Table of elastic constant C11, phonon-limited resistivity at 300 K and Young's modulus for crystals that contain aluminium

This table covers 14 crystals that contain aluminium. Its columns hold the elastic constant C11, phonon-limited resistivity at 300 K and Young's modulus, which we obtain from PBEsol calculations in the unnamed plane-wave code.

| crystal | C11 (GPa) | resistivity from phonons at 300 K (μΩ cm) | Young's modulus (GPa) |
|---|---|---|---|
| Al3Ag (P4/mmm) | 167 | 4.4 | 112 |
| TiAl5Ir (P4/mmm) | 233 | 20.9 | 173 |
| AlCo2Mo (P4/mmm) | 448 | 9.7 | 360 |
| TaAlCoCu (P4mm) | 270 | 25.3 | 225 |
| TiAlC2 (R-3m) | 386 | 14.5 | 261 |
| TiAl5Co (P4/mmm) | 241 | 11.9 | 196 |
| Al3Ni2Rh (P-3m1) | 311 | 10.5 | 149 |
| Ta2Al3Rh (P6_3/mmc) | 323 | 44.7 | 276 |
| Al4CuRh5 (P4/mmm) | 335 | 8.7 | 276 |
| Al3NiCuRu (P4mm) | 252 | 12.6 | 217 |
| TiAl3 (I4/mmm) | 202 | 9.9 | 217 |
| Al3NiCuRu (P3m1) | 303 | 17.3 | 140 |
| AlNiAg (I4mm) | 169 | 7.6 | 129 |
| SrAl2 (cubic Laves) | 101 | 17.6 | 95 |

Knowing the Young's modulus of a crystal in this table tells us little about its phonon-limited resistivity at 300 K.